The table lists the Debye temperature and lattice parameter a of 16 crystals of space group I-42m that contain tellurium, calculated with PBEsol in the unnamed code.

| crystal | elastic Debye temperature (K) | a (Å) |
|---|---|---|
| InAgHg2Te4 | 148.04 | 6.4712 |
| In2HgTe4 | 152.86 | 6.1801 |
| CdAg2SnTe4 | 155.86 | 6.4069 |
| AlAgHg2Te4 | 159.92 | 6.3909 |
| Ag2HgSiTe4 | 160.75 | 6.2767 |
| Li2CdSiTe4 | 161.51 | 6.1593 |
| CdAu2SiTe4 | 162.06 | 6.2823 |
| NaZn2AlTe4 | 167.94 | 6.3876 |
| CdAg2SiTe4 | 171.36 | 6.2597 |
| Mg2AlAuTe4 | 176.82 | 6.3192 |
| Mg2AlAgTe4 | 183.47 | 6.3643 |
| Cu3SbTe4 | 191.12 | 6.0265 |
| Cu2HgGeTe4 | 194.68 | 6.1327 |
| Mg2AlCuTe4 | 204.01 | 6.1773 |
| MgCu2GeTe4 | 208.06 | 6.1334 |
| Th4As3PTe4 | 237.54 | 5.9933 |

Crystals with a higher Debye temperature tend to have a smaller lattice parameter a. Compared with In2HgTe4, NaZn2AlTe4 has a higher Debye temperature (167.94 K against 152.86 K) but a larger lattice parameter a (6.3876 Å against 6.1801 Å), contrary to the trend. A mean lattice parameter a of 6.3616 Å is found for the 6 crystals that contain silver, compared with 6.1792 Å for all others. The lattice parameter a shows no steady trend down the group in Mg2AlCuTe4 6.1773 Å, Mg2AlAgTe4 6.3643 Å, Mg2AlAuTe4 6.3192 Å. Among these crystals, the lattice parameter a is largest for InAgHg2Te4 (6.4712 Å) and smallest for Th4As3PTe4 (5.9933 Å).